# Crystals of three elements and their band gaps

For this table we took 8 crystals of three elements and ran LDA (VWN) calculations in FLEUR MaX-R8.1 to get their band gaps. All the crystal structures had been relaxed beforehand with PBEsol, and those were the structures the calculations used. The mean atomic mass column came from the formulas, not from the calculations.

| crystal | structure | mean atomic mass (u) | band gap (eV) |
|---|---|---|---|
| K4CdAs2 | R-3m | 59.81 | 0.5 |
| Hf3SiN4 | Pm-3m | 77.45 | 0.0 |
| NaLi2F3 | P2_1/m | 15.64 | 7.2 |
| BeSnAs2 | I-42d | 69.39 | 0.6 |
| SrIF | P4/nmm | 77.84 | 4.1 |
| LaH2F | P4/mmm | 39.98 | 1.8 |
| Mn2NiPt | Pmmm | 90.91 | 0.0 |
| CuPtMo6 | Pm-3 | 104.29 | 0.0 |

There was a rough trend the other way round: a larger band gap tended to come with a lower mean atomic mass. An exception we marked was SrIF. Its band gap of 4.1 eV was larger than the 0.5 eV of K4CdAs2, but its mean atomic mass of 77.84 u came out higher than the 59.81 u of K4CdAs2. We grouped together the 3 crystals that contain fluorine. Their band gap averaged 4.4 eV, while the other crystals averaged 0.2 eV.